I calculated the formation energy and volume per atom of 10 crystals that contain carbon with PET-OMAD-S, using UPET 0.3.1, and the table lists the results.

| crystal | formation energy (eV/atom) | volume per atom (Å³) |
|---|---|---|
| Ta3NbC4 (Pmmm) | -0.6760 | 11.0 |
| NbSi6Ge2C5 (R3m) | 0.1195 | 13.3 |
| Ta3NbSiC3 (Immm) | -0.2650 | 12.4 |
| Zr3Ta2C5 (R-3m) | -0.9022 | 11.9 |
| ZrHf2CN2 (C2) | -1.6958 | 11.8 |
| Ru4Si3C (R3) | -0.2887 | 12.3 |
| Nb2Si3C5 (R3m) | 0.0476 | 11.8 |
| Zr3Nb3C4 (P3m1) | -0.5879 | 14.3 |
| Ge4SnC3 (P3m1) | 0.6341 | 15.5 |
| Si5C (Imm2) | 0.1002 | 16.2 |

Where one crystal has a larger volume per atom than another, its formation energy is usually higher too. Zr3Nb3C4 has a larger volume per atom than Nb2Si3C5 (14.3 Å³ against 11.8 Å³), yet its formation energy is lower: -0.5879 eV/atom against 0.0476 eV/atom. The 3 crystals that contain tantalum have a mean volume per atom of 11.8 Å³. The others average 13.6 Å³. No crystal here exceeds the volume per atom of Si5C, which is 16.2 Å³, and none falls below that of Ta3NbC4, which is 11.0 Å³.